# Distance to the site's neighbours, change in volume per atom and substitution energy for a set of point defects in crystals that contain zirconium

For 15 point defects in crystals that contain zirconium, distance to the site's neighbours, change in volume per atom and substitution energy were computed with SevenNet 0.13.0 at the SevenNet-0 level and are collected below.

| crystal | crystal structure | defect | mean distance to neighbours (Å) | change in volume (%) | substitution energy (eV) |
|---|---|---|---|---|---|
| ZrHfGe2O8 | I-4m2 | Al-doped, cell of 36 atoms | 1.77 | −0.13 | −1.45 |
| ZrTiO4 | C2/m | Nb-doped, cell of 36 atoms | 2.02 | 1.55 | 1.28 |
| Ba2SrZr2SnO9 | Cmmm | N-doped, cell of 30 atoms | 2.10 | 0.74 | 4.96 |
| ZrTi2CN2 | I4/mmm | V-doped, cell of 30 atoms | 2.20 | −0.37 | 1.66 |
| Zr2Hf2N3 | R3m | Nb-doped, cell of 28 atoms | 2.26 | −0.35 | 1.58 |
| Zr5Al2C3 | R-3m | N-doped, cell of 30 atoms | 2.30 | −0.53 | −1.83 |
| ZrHfN2 | P-6m2 | P-doped, cell of 36 atoms | 2.45 | 2.76 | 2.86 |
| ZrHf2NbN4 | Cmmm | F-doped, cell of 32 atoms | 2.46 | 1.29 | −0.13 |
| ZrCo2 | cubic Laves | Ni-doped, cell of 24 atoms | 2.47 | 0.03 | −0.20 |
| ZrTiPb2O6 | Pmm2 | F-doped, cell of 30 atoms | 2.47 | 0.65 | −0.80 |
| Zr3TiO8 | I-42m | Cl-doped, cell of 24 atoms | 2.59 | 7.69 | 3.35 |
| ZrP2S6 | P4_2/m | Pb-doped, cell of 36 atoms | 2.71 | 10.52 | 1.43 |
| ZrSe2 | Pca2_1 | S-doped, cell of 24 atoms | 2.74 | −0.93 | −0.24 |
| Zr5S8 | R-3m | Cl-doped, cell of 52 atoms | 2.74 | 0.12 | 0.32 |
| ZrAl3 | Cu3Au type | Lu-doped, cell of 32 atoms | 2.94 | 0.85 | 0.49 |

The largest distance to the site's neighbours in the table belongs to Lu-doped ZrAl3 (2.94 Å), the smallest to Al-doped ZrHfGe2O8 (1.77 Å). The tabulated values show no consistent link between distance to the site's neighbours and change in volume per atom.